All values in the table come from r2SCAN+rVV10 calculations in VASP, and they cover the minimum direct gap and ionisation energy of 7 sheets that contain sulfur. Relaxation of the structures was done earlier, with PBE+D3(BJ).

```
crystal,form,minimum direct gap (eV),ionisation energy (eV)
WS2,"turned 180°, S over a hollow",2.04,5.47
PtS2,3 layers,1.24,5.64
As2S3,2 layers,2.20,5.95
InS,"parallel, S over In",1.85,6.37
ZrHfS4,2 layers,1.35,6.67
ZrS2,2 layers,1.96,6.69
GeSnS4,3 layers,1.36,6.75
```

As far as this table goes, knowing the minimum direct gap tells you little about the ionisation energy. Of all the crystals here, As2S3 has the largest minimum direct gap (2.20 eV) and PtS2 the smallest (1.24 eV).